This table holds 8 films with (001) faces. Each row gives the minimum direct gap and ionisation energy, calculated with rev-vdW-DF2 in CP2K. Before these calculations we relax all structures with PBE.

| crystal | crystal structure | film | minimum direct gap (eV) | ionisation energy (eV) |
|---|---|---|---|---|
| RuP4(001) | P-1 | 11.7 Å | 0.299 | 5.2 |
| ScN(001) | rock salt | 4.5 Å | 0.515 | 3.7 |
| SiGe(001) | Pnma | 10.3 Å, H-capped | 0.719 | 4.5 |
| BaAgO2(001) | Cmcm | 8.7 Å | 0.883 | 4.4 |
| KSbSe2(001) | P2/c | 12.5 Å | 1.091 | 5.0 |
| Na3AsS4(001) | P-42_1c | 18.0 Å | 1.555 | 6.0 |
| MgTi2O5(001) | Cmcm | 5.1 Å | 3.037 | 6.3 |
| LaNbO4(001) | I4_1/a | 5.9 Å | 4.177 | 7.0 |

LaNbO4(001) has the highest ionisation energy in the table, at 7.0 eV. ScN(001) has the lowest, at 3.7 eV. The table shows a trend. The minimum direct gap is usually larger in crystals whose ionisation energy is higher. An exception is RuP4(001) against BaAgO2(001): RuP4(001) has the higher ionisation energy of the two (5.2 eV against 4.4 eV), yet its minimum direct gap of 0.299 eV is smaller than that of BaAgO2(001) (0.883 eV). The mean ionisation energy is 5.9 eV for the 3 crystals that contain oxygen and 4.9 eV for all others.